### Change in volume per atom and distance to the site's neighbours across point defects in crystals that contain oxygen

The table below lists the change in volume per atom and distance to the site's neighbours of 10 point defects in crystals that contain oxygen, calculated with CHGNet 0.3.0 in the chgnet package.

| crystal | crystal structure | defect | change in volume (%) | mean distance to neighbours (Å) |
|---|---|---|---|---|
| CaZnO2 | P3m1 | 16.7% Cl | 10.745 | 2.60 |
| AlInO3 | R3c | Pb-doped, cell of 40 atoms | 5.516 | 2.23 |
| LiSiNO | Pca2_1 | Mn-doped, cell of 32 atoms | 2.039 | 2.10 |
| Zr2HfTiO8 | C222 | 12.5% N | 1.193 | 2.11 |
| TaNb3Al4O16 | Immm | Ge-doped, cell of 24 atoms | 0.741 | 1.94 |
| GeNi2O4 | spinel | Cr-doped, cell of 28 atoms | 0.708 | 2.04 |
| AlGaO3 | Cc | N-doped, cell of 40 atoms | 0.367 | 1.86 |
| Ni2SiO4 | spinel | 3.12% C | 0.116 | 1.86 |
| Rh2O3 | R-3c | Ni-doped, cell of 40 atoms | −0.772 | 2.10 |
| NiAg2O2 | R-3m | 25% N | −0.980 | 1.94 |

Looking at the change in volume per atom, NiAg2O2 with 25% N is at the low end of the table with −0.980 % and CaZnO2 with 16.7% Cl at the high end with 10.745 %. In general, where the change in volume per atom is larger, the distance to the site's neighbours is larger too, with some exceptions. Ge-doped TaNb3Al4O16 and Ni-doped Rh2O3 go against this: Ge-doped TaNb3Al4O16 has a change in volume per atom of 0.741 % and Ni-doped Rh2O3 one of −0.772 %, but the distance to the site's neighbours is 1.94 Å for Ge-doped TaNb3Al4O16 and 2.10 Å for Ni-doped Rh2O3, so that of Ge-doped TaNb3Al4O16 is smaller.